The following table presents the maximum zone-centre phonon frequency without LO shift, Young's modulus and transverse speed of sound of 17 crystals of space group C2/m, as calculated with PET-OMAD-S using UPET. These calculations make no statement about whether the crystals can all be obtained, and certain of them are known only as computed structures.

\begin{tabular}{lrrr}
\hline
crystal & max. phonon at Γ, no LO shift (cm⁻¹) & Young's modulus (GPa) & transverse speed of sound (km/s) \\
\hline
HfTiMo2C4 & 748 & 432.12 & 4.368 \\
YSc2AlN4 & 657 & 312.88 & 5.162 \\
Zr2Hf5C7 & 657 & 374.66 & 3.717 \\
Ta2Nb2V3N7 & 653 & 277.42 & 3.278 \\
ZrNb7N8 & 608 & 359.03 & 4.088 \\
Be3Cu & 603 & 193.40 & 4.218 \\
Y6ScGaN8 & 588 & 249.04 & 4.098 \\
Y2Sc2InN5 & 586 & 275.65 & 4.349 \\
Ge7C & 554 & 117.65 & 2.932 \\
TaP2 & 420 & 251.48 & 3.427 \\
SiGeSn2 & 382 & 61.27 & 2.144 \\
NbAsP & 382 & 216.32 & 3.632 \\
K4AlAgSn2 & 364 & 21.06 & 1.613 \\
CdPb5S6 & 237 & 62.18 & 1.774 \\
CdSn5S6 & 221 & 57.40 & 1.992 \\
Pb4Te2SeS & 162 & 64.31 & 1.753 \\
Cd3SnTe2Se2 & 143 & 62.28 & 1.839 \\
\hline
\end{tabular}

The maximum zone-centre phonon frequency without LO shift ranges from 143 cm⁻¹ for Cd3SnTe2Se2 to 748 cm⁻¹ for HfTiMo2C4. The Young's modulus and the maximum zone-centre phonon frequency without LO shift vary largely in the same direction: a higher Young's modulus usually coincides with a higher maximum zone-centre phonon frequency without LO shift. A counterexample is provided by Cd3SnTe2Se2 and K4AlAgSn2. With a Young's modulus of 62.28 GPa, Cd3SnTe2Se2 exceeds the 21.06 GPa of K4AlAgSn2 in this respect, yet its maximum zone-centre phonon frequency without LO shift is lower: 143 cm⁻¹, as opposed to 364 cm⁻¹ for K4AlAgSn2. Another exception concerns TaP2, whose Young's modulus of 251.48 GPa is higher than the 193.40 GPa of Be3Cu, while its maximum zone-centre phonon frequency without LO shift of 420 cm⁻¹ is nonetheless lower than the 603 cm⁻¹ of Be3Cu. Taken as a group, the 3 crystals that contain cadmium reach a mean maximum zone-centre phonon frequency without LO shift of 200 cm⁻¹. The mean for the rest of the table is 526 cm⁻¹.